Band gaps for crystals of three elements

This page collects calculated band gaps for 19 crystals of three elements. The calculations used PBEsol+D3(BJ) as implemented in PySCF 2.15.1. Structures come from an earlier relaxation with PBEsol. Unlike the other columns, the mean atomic mass needs no calculation and follows from the formula.

| crystal | structure | band gap (eV) | mean atomic mass (u) |
|---|---|---|---|
| BaLiF3 | cubic perovskite | 6.59 | 40 |
| SiGeO4 | P2_1 | 4.08 | 27 |
| ZnSiO3 | R32 | 3.11 | 28 |
| CaSb2O6 | P-31m | 2.69 | 42 |
| SnSiO4 | P2_1 | 2.40 | 35 |
| Sr3SO2 | P-3m1 | 2.31 | 54 |
| K4SeS | P4/mmm | 2.31 | 45 |
| Si3GeC4 | P3m1 | 1.76 | 26 |
| Sr3SeO2 | P-3m1 | 1.62 | 62 |
| AlGa2P3 | I-4m2 | 1.48 | 43 |
| MgZnO2 | P-6m2 | 1.01 | 30 |
| Si3SnC4 | P3m1 | 1.00 | 31 |
| GaIn3P4 | P-43m | 0.74 | 67 |
| CaZn2P2 | P-3m1 | 0.71 | 47 |
| AlGa2Sb3 | P3m1 | 0.24 | 89 |
| Si3PbC4 | P3m1 | 0.21 | 42 |
| InAgS2 | I-42d | 0.18 | 72 |
| GaIn3Sb4 | P-43m | 0.00 | 113 |
| In2SbP | P3m1 | 0.00 | 96 |

In the series Si3GeC4 1.76 eV, Si3SnC4 1.00 eV, Si3PbC4 0.21 eV, each step down the group gives a lower band gap. The band gap mostly runs against the mean atomic mass. A crystal whose mean atomic mass is higher usually has a smaller band gap. BaLiF3 and Si3GeC4 break the pattern. BaLiF3 has the higher mean atomic mass, 40 u to 26 u, but its band gap is larger, 6.59 eV to 1.76 eV. Sr3SO2 and Si3SnC4 also go against the trend: Sr3SO2 has the higher mean atomic mass (54 u against 31 u), yet its band gap is larger than that of Si3SnC4 (2.31 eV against 1.00 eV). The mean band gap is 0.23 eV for the 4 crystals that contain indium and 2.10 eV for all others.